The table lists the density, volume per atom and band gap of 11 crystals that contain oxygen, calculated with AM05 in VASP 6.6.1. The mean atomic mass is not a calculated result but follows from the formula.

| crystal | density (g/cm³) | mean atomic mass (u) | volume per atom (Å³) | band gap (eV) |
|---|---|---|---|---|
| SrRuO3 (cubic perovskite) | 6.56 | 47 | 12.0 | 0.0 |
| HfCdO3 (Pnma) | 9.14 | 68 | 12.3 | 2.5 |
| Mg3CdO4 (Pm-3m) | 4.86 | 31 | 10.7 | 1.1 |
| Sr2ZnWO6 (Fm-3m) | 6.88 | 52 | 12.6 | 2.7 |
| Li2ZrO3 (C2/c) | 4.20 | 26 | 10.1 | 3.9 |
| SrCa3Nb2O9 (P-3m1) | 3.91 | 36 | 15.2 | 3.0 |
| SiO2 (I4_1/amd) | 3.84 | 20 | 8.7 | 6.1 |
| BeO (zinc blende) | 3.01 | 13 | 6.9 | 6.7 |
| SrO (rock salt) | 5.04 | 52 | 17.1 | 3.2 |
| YV2InO8 (I-4) | 5.27 | 36 | 11.4 | 2.0 |
| ZrHf2GeO8 (Pmm2) | 8.35 | 54 | 10.7 | 1.2 |

Of all entries, HfCdO3 has the highest density, at 9.14 g/cm³, and BeO the lowest, at 3.01 g/cm³. As the mean atomic mass rises, the density mostly rises too, though not in every case. Despite a mean atomic mass of 36 u, higher than the 31 u of Mg3CdO4, SrCa3Nb2O9 has a density of 3.91 g/cm³, which is lower than the 4.86 g/cm³ of Mg3CdO4. SrCa3Nb2O9 is the less dense of the two even though its atoms are heavier. The reason is that they take up more room, 15.2 Å³ per atom against 10.7 Å³ for Mg3CdO4. As is usual for AM05, the calculated band gaps are likely smaller than measured ones.